**Point defects in crystals that contain niobium: maximum shift of a host atom and maximum atomic spin moment from calculations**

For 12 point defects in crystals that contain niobium we calculated the maximum shift of a host atom and maximum atomic spin moment with PBEsol in the unnamed code, and the table collects the results.

| crystal | crystal structure | defect | max. shift of a host atom (Å) | max. spin moment of an atom (μB) |
|---|---|---|---|---|
| Ba2NbFeO6 | P4/mmm | Fe interstitial, cell of 31 atoms | 0.5 | 3.141 |
| NbV2Te6 | C2/m | V interstitial, cell of 28 atoms | 0.1 | 1.622 |
| NbCo4Pt | F-43m | Pt-on-Co antisite, cell of 24 atoms | 0.1 | 1.136 |
| NbAlCo2 | Heusler | Al vacancy, cell of 31 atoms | 0.0 | 0.939 |
| Li2TaNbO6 | R3 | Nb vacancy, cell of 39 atoms | 0.7 | 0.846 |
| NbGa2SbO8 | Cm | Ga vacancy (site 2 of 2), cell of 35 atoms | 0.3 | 0.821 |
| YNbO4 | C2/c | Y vacancy, cell of 23 atoms | 0.3 | 0.534 |
| K3Ta2NbO9 | P4/mmm | F interstitial, cell of 31 atoms | 1.2 | 0.477 |
| Nb2O5 | Pbam | F interstitial, cell of 29 atoms | 0.4 | 0.357 |
| Ta3NbN4O4 | Cm | Ta interstitial, cell of 37 atoms | 0.4 | 0.126 |
| NbCu3S4 | P-43m | Nb vacancy, cell of 31 atoms | 0.2 | 0.095 |
| Nb3ReSe8 | – | Se vacancy (site 2 of 4), sheet, cell of 35 atoms | 0.2 | 0.000 |

Of all the crystals here, the F interstitial in K3Ta2NbO9 has the largest maximum shift of a host atom, at 1.2 Å, and the Al vacancy in NbAlCo2 has the smallest, at 0.0 Å. Sorting by maximum atomic spin moment tells you little about the maximum shift of a host atom. The two don't follow each other in any obvious way in this set. Group the crystals into those that contain tantalum, 3 of them, and the others. The mean maximum shift of a host atom is 0.8 Å for the first group and 0.2 Å for the second.